### Table of change in volume per atom and distance to the site's neighbours for point defects in crystals that contain aluminium

We have now calculated the change in volume per atom and distance to the site's neighbours for 8 point defects in crystals that contain aluminium, using GFN1-xTB in tblite, and the results are collected in the table.

| crystal | crystal structure | defect | change in volume (%) | mean distance to neighbours (Å) |
|---|---|---|---|---|
| AlGa4As5 | I-4 | Be-doped, cell of 40 atoms | -1.4 | 2.333 |
| Al3Ga3SbAs5 | P3m1 | 8.33% Si | -0.1 | 2.503 |
| GaAlP2 | Cm | 12.5% Zn | 0.5 | 2.523 |
| Al3AsP2 | Imm2 | 20% S | 1.7 | 2.431 |
| Al5GaAs2P4 | P3m1 | Pb-doped, cell of 48 atoms | 2.0 | 2.722 |
| AlAs | wurtzite | Te-doped, cell of 36 atoms | 2.3 | 2.657 |
| Al4GaAs5 | Cm | 12.5% Cd | 2.7 | 2.823 |
| Al2AsP | R3m | 25% Sn | 4.4 | 2.534 |

Where the change in volume per atom is larger, the distance to the site's neighbours is usually larger too. Compare Al2AsP with 25% Sn with Pb-doped Al5GaAs2P4. The change in volume per atom is larger for Al2AsP with 25% Sn (4.4 % against 2.0 %), but the distance to the site's neighbours of Al2AsP with 25% Sn is smaller (2.534 Å against 2.722 Å). Of the crystals in the table, Al2AsP with 25% Sn has the largest change in volume per atom, at 4.4 %, and Be-doped AlGa4As5 the smallest, at -1.4 %.